A survey of surface energy and mean nearest-neighbour distance in films with (100) faces that contain antimony

For 8 films with (100) faces that contain antimony, we collect here the surface energy and mean nearest-neighbour distance as calculated with MACE-MPA-0 using MACE.

\begin{tabular}{lrrrr}
\hline
crystal & crystal structure & film & surface energy (J/m²) & mean nearest-neighbour distance (Å) \\
\hline
Ru2SbP(100) & Pmn2\_1 & 6.3 Å & 1.21 & 2.378 \\
PaSb2(100) & P4/nmm & 10.7 Å & 0.99 & 3.070 \\
InNi2Sb(100) & Pmn2\_1 & 7.6 Å & 0.94 & 2.564 \\
YbBiSb(100) & Amm2 & 11.4 Å & 0.58 & 3.145 \\
KNi2Sb2P2(100) & Immm & 6.3 Å & 0.52 & 2.408 \\
NaMnSb(100) & P4/nmm & 6.5 Å & 0.51 & 2.766 \\
MgAgSb(100) & P4/nmm & 8.9 Å & 0.43 & 2.835 \\
Ga5Sb4As(100) & Imm2 & 4.3 Å & 0.38 & 2.569 \\
\hline
\end{tabular}

For these crystals, the surface energy and the mean nearest-neighbour distance appear to vary independently of each other.